**Computed longitudinal speed of sound and minimum optical phonon frequency in a set of crystals that contain gallium**

The table below lists longitudinal speed of sound and minimum optical phonon frequency for 9 crystals that contain gallium, calculated with WC in SIESTA.

```
crystal	structure	longitudinal speed of sound (km/s)	min. optical phonon at Γ (cm⁻¹)
TiGa	P4/mmm	5.9	193.11
Al2GaInSe6	R3	4.6	73.01
Ga3CuP2Se2	P-4m2	5.1	53.03
GaCuSe2	I-42d	4.3	48.67
Ga2SbAs	P3m1	4.4	42.18
GaSb	wurtzite	4.0	37.23
Ga3CuP2Te2	P-4m2	4.6	33.33
AlGaBi2	P3m1	3.3	26.60
ScGaO3	R-3c	7.4	-116.39
```

Of all entries, TiGa has the highest minimum optical phonon frequency (193.11 cm⁻¹) and ScGaO3 the lowest (-116.39 cm⁻¹). The minimum optical phonon frequency does not follow the longitudinal speed of sound in any evident way here.

A remark on the table that follows: imaginary phonon frequencies are recorded as negative numbers. Their presence means that the structure is unstable in the form considered.